## Maximum shift of a host atom, outward shift of the neighbours and gap between filled and empty levels of point defects in crystals that contain oxygen

The table below lists the maximum shift of a host atom, outward shift of the neighbours and gap between filled and empty levels of 14 point defects in crystals that contain oxygen. I calculated all values with PBEsol in VASP.

| crystal | crystal structure | defect | max. shift of a host atom (Å) | mean outward shift of neighbours (Å) | gap between filled and empty levels (eV) |
|---|---|---|---|---|---|
| ZnBe2CdO4 | Pm | Be vacancy (site 1 of 2), cell of 31 atoms | 0.329 | 0.192 | 0.000 |
| AlInCdO4 | R3m | In-on-Al antisite, cell of 28 atoms | 0.316 | 0.186 | 0.976 |
| SnSiO4 | Cmmm | Sn-on-Si antisite, +1.5% biaxial strain in the (010) plane, cell of 24 atoms | 0.216 | 0.183 | 1.875 |
| HfTiO4 | P2_12_12 | Hf-on-Ti antisite, cell of 24 atoms | 0.126 | 0.079 | 2.985 |
| MgGa2O4 | spinel | Mg-on-Ga antisite, cell of 28 atoms | 0.079 | 0.064 | 0.000 |
| Li3VCo2O6 | C2/m | O vacancy (next to 1 Co, 3 Li and 2 V), cell of 23 atoms | 0.136 | 0.045 | 0.024 |
| TaNbAg2O6 | R-3 | Ta-on-Nb antisite, cell of 40 atoms | 0.006 | 0.002 | 1.417 |
| MgZn2O3 | P31m | Mg-on-Zn antisite (site 2 of 2), cell of 36 atoms | 0.029 | −0.011 | 1.507 |
| Hf2SiGeO8 | I-4 | Ge-on-Hf antisite (site 1 of 2), cell of 24 atoms | 0.216 | −0.031 | 2.200 |
| MgZnO2 | Ima2 | O vacancy (next to 2 Mg and 2 Zn), cell of 31 atoms | 0.271 | −0.091 | 1.456 |
| TiVAl2O6 | R-3 | Al-on-V antisite, cell of 40 atoms | 0.094 | −0.094 | 0.000 |
| MgGa3InCdO8 | R3m | O vacancy (next to 1 Cd and 3 Ga), cell of 27 atoms | 0.462 | −0.099 | 0.603 |
| TiO2 | P6_3/mmc | O vacancy (site 2 of 2), cell of 35 atoms | 0.234 | −0.179 | 0.612 |
| KCu3O2 | R-3m | O vacancy, cell of 23 atoms | 0.636 | −0.246 | 1.195 |

Among these crystals, knowing the outward shift of the neighbours tells me little about the maximum shift of a host atom.